Collected below are the band gaps of 9 crystals of four elements, obtained from G0W0@PBE calculations carried out with ABINIT. The crystal structures had been relaxed beforehand with PBEsol. Only the mean atomic mass is independent of the calculations. It is obtained from the formula of each crystal.

```
crystal     structure  mean atomic mass (u)  band gap (eV)
AlB2PN2          P3m1                    18            1.6
ZrWMoO8            Cm                    45            4.5
YScAlN3          P3m1                    34            1.0
RbCaInP2        P-4m2                    60            1.6
Rb2Ca2SbAs       P4mm                    75            2.3
GaB2PN2          P3m1                    25            1.8
YScInN3          P3m1                    48            2.0
RbNaH2O2           Pm                    24            5.3
YScGaN3          P3m1                    41            1.6
```

In this set, knowing the mean atomic mass of a crystal says little about its band gap. A mean band gap of 1.6 eV holds for the 5 crystals that contain nitrogen, and one of 3.4 eV for all other entries.